Listed below are 7 crystals of three elements together with their minimum direct gap, density and maximum zone-centre phonon frequency without LO shift, as obtained from calculations with PBE in CP2K.

```
crystal           minimum direct gap (eV)  density (g/cm³)  max. phonon at Γ, no LO shift (cm⁻¹)
ZnCd3S4 (P-43m)                      1.14            4.442                                283.75
Ge2TeS (Pm)                          0.22            4.833                                255.25
Sr2SnO4 (I4/mmm)                     2.58            5.415                                627.71
KAgBr2 (P-3m1)                       2.20            4.138                                139.38
RbNbN2 (R-3m)                        1.24            5.738                                615.20
LuYO3 (R-3c)                         3.11            7.257                                634.93
B2SbAs (P-4m2)                       0.97            5.589                                653.97
```

The density and the maximum zone-centre phonon frequency without LO shift show a broad tendency to go together. Crystals with a higher density mostly also have a higher maximum zone-centre phonon frequency without LO shift. The trend does not hold for all pairs. The density of Ge2TeS is higher than that of ZnCd3S4 (4.833 g/cm³ against 4.442 g/cm³), but its maximum zone-centre phonon frequency without LO shift is lower (255.25 cm⁻¹ against 283.75 cm⁻¹).

PBE usually gives volumes slightly larger than measured, and so densities slightly too low.